Computed values: mean nearest-neighbour distance, minimum direct gap and density of crystals of three elements

This table holds calculated mean nearest-neighbour distance, minimum direct gap and density for 12 crystals of three elements. The method was PBE, run in VASP 6.6.1. Unlike the other values, the mean atomic mass is simply worked out from the formula.

| crystal | structure | mean atomic mass (u) | mean nearest-neighbour distance (Å) | minimum direct gap (eV) | density (g/cm³) |
|---|---|---|---|---|---|
| MgHgSe2 | R3m | 96 | 2.631 | 0.224 | 5.52 |
| RbAgSe | half-Heusler | 91 | 3.157 | 0.402 | 4.67 |
| Sr3SbN | Pm-3m | 80 | 2.824 | 0.262 | 4.67 |
| Rb6Br4O | R-3c | 77 | 3.045 | 1.517 | 3.26 |
| ZrHfC2 | R3m | 73 | 2.187 | 0.386 | 7.50 |
| Ga7As6P | R3m | 69 | 2.464 | 0.293 | 4.93 |
| Ba2MgS3 | P-6 | 66 | 2.618 | 1.564 | 2.92 |
| Be2TeSe | P-4m2 | 56 | 2.322 | 1.889 | 4.66 |
| YVO4 | I4_1/amd | 34 | 1.826 | 2.800 | 4.14 |
| MgZnO2 | I4_1/amd | 30 | 2.122 | 2.821 | 5.10 |
| Mg5Zn2O7 | C2/m | 26 | 2.125 | 2.760 | 4.43 |
| Na2HCl | R-3m | 21 | 2.623 | 4.069 | 1.80 |

The mean nearest-neighbour distance ranges from 1.826 Å for YVO4 to 3.157 Å for RbAgSe. Crystals with a larger mean nearest-neighbour distance tend to have a higher mean atomic mass as well. The rule is not strict. Compare Na2HCl and ZrHfC2. Na2HCl has the larger mean nearest-neighbour distance, 2.623 Å against 2.187 Å. But its mean atomic mass, 21 u, is lower than the 73 u of ZrHfC2. Likewise, compare Rb6Br4O with MgHgSe2. With 3.045 Å, Rb6Br4O has the larger mean nearest-neighbour distance, while MgHgSe2 has 2.631 Å. Still, the mean atomic mass of Rb6Br4O is lower: 77 u, whereas MgHgSe2 has 96 u. Compare MgHgSe2 and Na2HCl. The mean nearest-neighbour distance is nearly equal, 2.631 Å against 2.623 Å, but the mean atomic mass is not: 96 u for MgHgSe2, 21 u for Na2HCl.